## Change in volume per atom and distance to the site's neighbours for a set of aluminium-doped crystals

The table below lists the change in volume per atom and distance to the site's neighbours of 10 aluminium-doped crystals, all calculated with PET-OMat-S in UPET 0.3.1.

```
crystal     crystal structure                                                               defect  change in volume (%)  mean distance to neighbours (Å)
Si7Sn                    P3m1                                           Al-doped, cell of 32 atoms                  −1.3                             2.42
Ge                        R-3                                           Al-doped, cell of 32 atoms                  −0.3                             2.56
SiGe2SnO8                Imm2                                           Al-doped, cell of 36 atoms                  −0.1                             1.94
Ga5In3Sb8                  Pm                                           Al-doped, cell of 32 atoms                   0.0                             2.75
SiGe                     Pmma  Al-doped, −1.2% biaxial strain in the (100) plane, cell of 32 atoms                   0.5                             2.44
Si3Ge                      Pm                                           Al-doped, cell of 24 atoms                   0.9                             2.43
TaSiC2                   P3m1                                           Al-doped, cell of 36 atoms                   1.1                             2.06
GaHg2PtPb2               R-3m                                           Al-doped, cell of 24 atoms                   2.7                             2.99
ReB2                 P6_3/mmc                                           Al-doped, cell of 24 atoms                   4.4                             2.03
LaB6                    Pm-3m                                           Al-doped, cell of 28 atoms                   5.6                             2.01
```

In terms of change in volume per atom, the table spans from Al-doped Si7Sn, at −1.3 %, up to Al-doped LaB6, at 5.6 %. The distance to the site's neighbours does not follow the change in volume per atom in any recognizable way across these crystals. If we separate the 5 crystals that contain silicon from the rest, their mean change in volume per atom is 0.2 %, against 2.5 % for the others.